This table holds calculated density and mean nearest-neighbour distance for 11 crystals of three elements. The method is MACE-MPA-0, and the program is MACE. Unlike the other columns, the mean atomic mass is taken from the formula alone.

| crystal | structure | mean atomic mass (u) | density (g/cm³) | mean nearest-neighbour distance (Å) |
|---|---|---|---|---|
| Ga3AsP2 | Imm2 | 58 | 4.4 | 2.3970 |
| MgCdAg2 | Heusler | 88 | 7.7 | 2.9054 |
| Fe3CoB4 | Pm | 34 | 7.2 | 1.9569 |
| TiWGe | P-62m | 101 | 10.7 | 2.5955 |
| NiPtSi2 | Pm | 77 | 9.4 | 2.3451 |
| TiWN2 | Imm2 | 65 | 11.1 | 2.1429 |
| Fe2CoCu | Cmmm | 59 | 8.3 | 2.5248 |
| ScZn2Ni | Heusler | 59 | 6.5 | 2.6834 |
| LaGdB12 | Fm-3m | 30 | 5.0 | 1.8557 |
| ZrWO5 | Amm2 | 51 | 5.6 | 1.9398 |
| Nb3Co2Cu | P4/mmm | 77 | 8.7 | 2.6903 |

The mean nearest-neighbour distance ranges from 1.8557 Å for LaGdB12 up to 2.9054 Å for MgCdAg2. Crystals with a higher mean atomic mass mostly have a larger mean nearest-neighbour distance too.

NiPtSi2 and ScZn2Ni go against this. NiPtSi2 has the higher mean atomic mass, 77 u to 59 u, while its mean nearest-neighbour distance of 2.3451 Å is smaller than the 2.6834 Å of ScZn2Ni. Another pair that does not fit is TiWGe and Nb3Co2Cu. With 101 u against 77 u, TiWGe has the higher mean atomic mass. Its mean nearest-neighbour distance, however, is smaller: 2.5955 Å for TiWGe against 2.6903 Å for Nb3Co2Cu.